# Change in volume per atom, maximum gap near the Fermi level and distance to the site's neighbours across point defects in crystals that contain arsenic

Here 6 point defects in crystals that contain arsenic appear with their change in volume per atom, maximum gap near the Fermi level and distance to the site's neighbours, each computed with LAK using VASP.

```
crystal     crystal structure                                             defect  change in volume (%)  max. gap near the Fermi level (eV)  mean distance to neighbours (Å)
Al3Ga3AsP5               Pmm2                         Sn-doped, cell of 24 atoms                  3.59                                0.76                            2.631
BAs               zinc blende                         Bi-doped, cell of 54 atoms                  1.73                                1.64                            2.282
In5AsP4                   R3m                                            8.33% S                  1.37                                0.73                            2.689
Al4AsP3                 P-4m2  12.5% Ge, +1.5% biaxial strain in the (001) plane                  0.76                                1.63                            2.520
In5As2P3                I-4m2                                             10% Si                 -2.28                                0.77                            2.371
AlIn4As5                  R3m                                             25% Cd                 -0.09                                0.25                            2.697
```

The maximum gap near the Fermi level and the distance to the site's neighbours largely move in opposite directions. Al4AsP3 with 12.5% Ge and In5As2P3 with 10% Si go against this tendency: Al4AsP3 with 12.5% Ge has the larger maximum gap near the Fermi level (1.63 eV against 0.77 eV), yet its distance to the site's neighbours is larger (2.520 Å against 2.371 Å). The 3 crystals that contain indium have a mean maximum gap near the Fermi level of 0.58 eV, the others one of 1.34 eV. The maximum gap near the Fermi level peaks at 1.64 eV for Bi-doped BAs and bottoms out at 0.25 eV for AlIn4As5 with 25% Cd.